Maximum gap near the Fermi level and substitution energy of phosphorus-doped crystals

The table lists maximum gap near the Fermi level and substitution energy for 12 phosphorus-doped crystals. All values were calculated with PBE in CP2K 2026.2.

| crystal | crystal structure | defect | max. gap near the Fermi level (eV) | substitution energy (eV) |
|---|---|---|---|---|
| Al5GaAs6 | Pmm2 | P-doped, cell of 24 atoms | 1.5 | -0.25 |
| Si7Ge3 | C2 | P-doped, cell of 30 atoms | 0.7 | 0.35 |
| BiSb3Te6 | – | P-doped, sheet, cell of 20 atoms | 0.8 | 1.28 |
| HgSe | P3_221 | P-doped, cell of 24 atoms | 0.6 | 1.41 |
| SiC | zinc blende | P-doped, cell of 54 atoms | 1.6 | 1.57 |
| Cd4Te3Se | P3m1 | P-doped, cell of 32 atoms | 0.3 | 1.64 |
| NaS | P6_3/mmc | P-doped, cell of 32 atoms | 0.5 | 1.70 |
| ZnSe | I-4m2 | P-doped, −1% biaxial strain in the (001) plane, cell of 32 atoms | 1.2 | 1.82 |
| Cd4TeSe3 | P3m1 | P-doped, +2.4% biaxial strain in the (0001) plane, cell of 32 atoms | 0.4 | 2.05 |
| SnSiO4 | Cmmm | P-doped, cell of 24 atoms | 0.6 | 4.81 |
| ZrTiPb2O6 | Pmm2 | P-doped, cell of 30 atoms | 1.1 | 5.16 |
| Ga2O3 | C2/m | P-doped, cell of 30 atoms | 1.3 | 5.54 |

P-doped SiC has the largest maximum gap near the Fermi level in the table, 1.6 eV. The smallest maximum gap near the Fermi level belongs to P-doped Cd4Te3Se, with 0.3 eV. No clear link between the substitution energy and the maximum gap near the Fermi level appears here. Split the table by whether the crystals contain tellurium. The 3 that do have a mean maximum gap near the Fermi level of 0.5 eV. The others have a mean of 1.0 eV. Conditions: neutral defects, with atoms exchanged with the pure elements.